# Crystals of space group R-3m that contain germanium compared by net spin moment per atom outside the frozen 4f shells and formation energy

The table below lists the calculated net spin moment per atom outside the frozen 4f shells and formation energy of 8 crystals of space group R-3m that contain germanium. All values were obtained with PBE in VASP 6.6.1.

| crystal | net moment per atom, without frozen 4f (μB) | formation energy (eV/atom) |
|---|---|---|
| Nd4ZnFe10Ge3 | 1.05 | -0.07 |
| Nd2Fe6OsGe4 | 0.66 | 0.04 |
| Ho2Zn9Co6Ge2 | 0.40 | -0.19 |
| Ho2Ni15Ge2 | 0.22 | -0.24 |
| Pr2DyNi3Ge6 | 0.00 | -0.48 |
| Ho2Y2Ni9Ge5 | 0.00 | -0.56 |
| Sm2Al6NiGe4 | 0.00 | -0.47 |
| Sm4Ni9Si3Ge2 | 0.00 | -0.58 |

The formation energy and the net spin moment per atom outside the frozen 4f shells tend to rise together: a higher formation energy usually comes with a larger net spin moment per atom outside the frozen 4f shells. Against this trend, Nd2Fe6OsGe4 has a higher formation energy than Nd4ZnFe10Ge3 (0.04 eV/atom versus -0.07 eV/atom), and still the net spin moment per atom outside the frozen 4f shells of Nd2Fe6OsGe4 is smaller: 0.66 μB against 1.05 μB. If the table is split into the 5 crystals that contain nickel and the remainder, the mean net spin moment per atom outside the frozen 4f shells is 0.04 μB in the first group and 0.70 μB in the second.